# Table of mean nearest-neighbour distance and work function for sheets that contain bromine

Listed here are 8 sheets that contain bromine with their mean nearest-neighbour distance and work function. The values come from calculations with rev-vdW-DF2, run in VASP.

```
crystal                   form  mean nearest-neighbour distance (Å)  work function (eV)
FeBr2     parallel, Br over Fe                               2.6020               5.418
VBr3                  2 layers                               2.5275               5.728
CoSBr             single layer                               2.2855               5.877
PdBr2             single layer                               2.6374               5.610
CoNiBr4           single layer                               2.5361               6.022
FeNi2Br6              2 layers                               2.5448               5.524
TiBrO                 2 layers                               2.2147               5.072
NiSBr             single layer                               2.3002               5.620
```

The mean nearest-neighbour distance ranges from 2.2147 Å for TiBrO to 2.6374 Å for PdBr2. Sorting the table by work function does not bring the mean nearest-neighbour distances into any clear order.